Computed lattice parameter b, volume per atom and effective electron mass of crystals of space group Pnma

Calculated with PBE+D3(BJ) in GPAW, the lattice parameter b, volume per atom and effective electron mass of 7 crystals of space group Pnma are collected in the table below. The column for mean atomic mass is derived from the formula alone.

| crystal | mean atomic mass (u) | b (Å) | volume per atom (Å³) | electron mass (mₑ) |
|---|---|---|---|---|
| HgO | 108.29 | 5.5598 | 16.8 | 1.17 |
| GeF2 | 36.88 | 5.3379 | 16.4 | 1.02 |
| Sb2Te3 | 125.26 | 4.2095 | 31.4 | 0.20 |
| Bi2Se3 | 130.97 | 4.1163 | 27.4 | 0.26 |
| SbSI | 93.57 | 4.0571 | 28.8 | 0.33 |
| BiSBr | 106.98 | 4.0538 | 26.8 | 0.38 |
| BiSCl | 92.16 | 3.9863 | 25.2 | 0.79 |

Volume per atom and effective electron mass tend to move in opposite directions here: a larger effective electron mass mostly comes with a smaller volume per atom. Not every pair follows this. For HgO, the effective electron mass is larger than for GeF2 (1.17 mₑ against 1.02 mₑ), but the volume per atom is larger (16.8 Å³ against 16.4 Å³). With 1.17 mₑ, HgO has the largest effective electron mass listed, while Sb2Te3 has the smallest at 0.20 mₑ.